**Exercise: lattice parameter a and maximum zone-centre phonon frequency without LO shift across crystals of the CsCl type**

In this exercise we work with 13 crystals of the CsCl type, whose lattice parameter a and maximum zone-centre phonon frequency without LO shift were computed at the PET-OMat-S level in UPET.

```
crystal,a (Å),"max. phonon at Γ, no LO shift (cm⁻¹)"
CsBr,4.39,54
LaCd,3.94,97
GdCd,3.79,104
DyZn,3.57,124
ZrIn,3.56,164
YRh,3.43,136
LiMg,3.42,319
HfMo,3.32,170
AgMo,3.22,166
NiPd,2.98,209
LiPt,2.95,424
ZnFe,2.94,251
ZnNi,2.89,238
```

Of all entries, CsBr shows the largest lattice parameter a (4.39 Å), while ZnNi shows the smallest (2.89 Å). As a rule, though not without exceptions, a higher maximum zone-centre phonon frequency without LO shift goes with a smaller lattice parameter a in this table. Against the tendency, LiMg combines a higher maximum zone-centre phonon frequency without LO shift than NiPd (319 cm⁻¹ against 209 cm⁻¹) with a lattice parameter a that is larger (3.42 Å against 2.98 Å).